Comparing films with (001) faces by minimum direct gap and electron affinity

The table below lists the minimum direct gap and electron affinity of 13 films with (001) faces, all calculated with TPSS in VASP. Each structure had first been relaxed with PBE, a separate method from that used for the calculations themselves.

```
crystal           crystal structure                    film  minimum direct gap (eV)  electron affinity (eV)
ZrTiO4(001)                       –   8 Å, O at the surface                      2.6                     3.6
Zr3Ti3S4O8(001)                   –   8 Å, S at the surface                      1.5                     5.4
TaAlO4(001)                    C2/m                  18.6 Å                      3.9                     3.0
ScInN2(001)                       –  9 Å, In at the surface                      0.6                     3.5
MgTi2O5(001)                   Cmcm                  10.1 Å                      2.7                     3.8
ScAlN2(001)                       –  9 Å, Al at the surface                      0.6                     4.8
MgF2(001)                    rutile                  10.8 Å                      6.3                     1.6
KF(001)                   rock salt                  13.5 Å                      5.4                     0.6
SnS2(001)                     Fd-3m                  13.2 Å                      1.0                     5.1
Zr3Ti3Se4O8(001)                  –  8 Å, Se at the surface                      1.1                     5.2
TiO2(001)                    rutile                   7.4 Å                      1.7                     4.0
LaNbO4(001)                  I4_1/a                  11.7 Å                      4.1                     2.9
ZrO2(001)                  I4_1/amd                  16.2 Å                      3.4                     2.7
```

The electron affinity and the minimum direct gap pull in opposite directions for most of these crystals, a larger electron affinity generally coming with a smaller minimum direct gap. The comparison of Zr3Ti3S4O8(001) with ScInN2(001) goes against the trend. With 5.4 eV to 3.5 eV, Zr3Ti3S4O8(001) has the larger electron affinity, but with 1.5 eV to 0.6 eV, its minimum direct gap is the larger of the two.